Fermi velocity and density of states near the Fermi level of crystals that contain niobium

The workflow computed Fermi velocity and density of states near the Fermi level for 10 crystals that contain niobium. It used PW91 as the method and SIESTA as the program. The results are collected in the following table. PBEsol was used for an earlier relaxation of the crystal structures. The mean atomic mass is fixed by the composition. The calculations play no part in it.

```
crystal   structure  mean Fermi velocity (×10⁵ m/s)  DOS within 0.2 eV of the Fermi level (states/eV per atom)  mean atomic mass (u)
TaNbN          P3m1                             6.4                                                        0.4                  96.0
NbVCN           R3m                             4.7                                                        0.4                  42.5
HfNbN2       P4/mmm                             8.6                                                        0.4                  74.9
NbMoN2        P-6m2                             4.0                                                        0.4                  54.2
NbVBC           R3m                             3.7                                                        0.5                  41.7
NbMnC2         Amm2                             3.7                                                        0.5                  43.0
NbVCS           R3m                             3.5                                                        0.5                  47.0
NbVPC           R3m                             3.5                                                        0.6                  46.7
NbAlCoCu       P4mm                             3.6                                                        0.6                  60.6
NbCo2Cu        P3m1                             3.2                                                        0.9                  68.6
```

As a rule, the density of states near the Fermi level is lower in crystals whose Fermi velocity is higher. NbAlCoCu and NbVCS are an example of an exception. Although the Fermi velocity of NbAlCoCu is higher, at 3.6 ×10⁵ m/s against 3.5 ×10⁵ m/s, its density of states near the Fermi level is higher, at 0.6 states/eV per atom against 0.5 states/eV per atom.

The Fermi velocity is highest for HfNbN2 (8.6 ×10⁵ m/s) and lowest for NbCo2Cu (3.2 ×10⁵ m/s). Averaged over the 4 crystals that contain nitrogen, the Fermi velocity is 5.9 ×10⁵ m/s. Averaged over the others, it is 3.5 ×10⁵ m/s.